Listed here are 10 crystals that contain thallium with their density and effective electron mass, all calculated at the PBEsol level using Quantum ESPRESSO 7.5.

| crystal | density (g/cm³) | electron mass (mₑ) |
|---|---|---|
| CsTlCl3 (Fm-3m) | 4.39 | 0.26 |
| YTlBr4 (Cmmm) | 4.51 | 0.85 |
| CaTlBr3 (cubic perovskite) | 4.68 | 0.44 |
| CsScTl2F6 (I4/m) | 5.88 | 0.53 |
| YTlS2 (R-3m) | 5.94 | 1.04 |
| KTlO (C2/m) | 6.32 | 0.38 |
| TaNbTl6Se8 (P-43m) | 7.47 | 1.70 |
| TlBO3 (R-3c) | 7.58 | 0.33 |
| TlI (CsCl type) | 7.81 | 0.27 |
| MgZrTlIr (F-43m) | 11.84 | 1.07 |

TaNbTl6Se8 has the largest effective electron mass in the table (1.70 mₑ), and CsTlCl3 the smallest effective electron mass (0.26 mₑ). In this table there is no clear relation between effective electron mass and density.